**Calculated elastic constant C44 and elastic constant C13 for crystals of space group I-4**

The table lists elastic constant C44 and elastic constant C13 for 14 crystals of space group I-4, all calculated with PBEsol in VASP.

```
crystal     C44 (GPa)  C13 (GPa)
Si4PbC5         196.2     123.48
MgAl2GeN4       150.6     145.48
BNO4            133.1     103.24
ZrSi4C5         124.4     152.01
ScZn2PN4         85.4     145.66
Be2SiSnAs4       59.4      49.49
ZnGa2S4          42.6      37.20
Hg2GeSnAs4       34.9      47.23
Zn5Te4Se         33.6      42.46
AlGaHgS4         33.3      34.17
LiSiBSe4         29.5      34.36
GaAuSiSe4        26.9      35.06
GaCuHg2Te4       26.4      40.64
AlGaCdTe4        25.0      25.53
```

The elastic constant C13 broadly follows the elastic constant C44: a higher elastic constant C44 usually comes with a higher elastic constant C13. Against the trend, Si4PbC5 has an elastic constant C13 of 123.48 GPa, lower than the 152.01 GPa of ZrSi4C5, even though its elastic constant C44 of 196.2 GPa is higher than the 124.4 GPa of ZrSi4C5. Taking only the 3 crystals that contain nitrogen gives a mean elastic constant C13 of 131.46 GPa. All other entries give 56.51 GPa.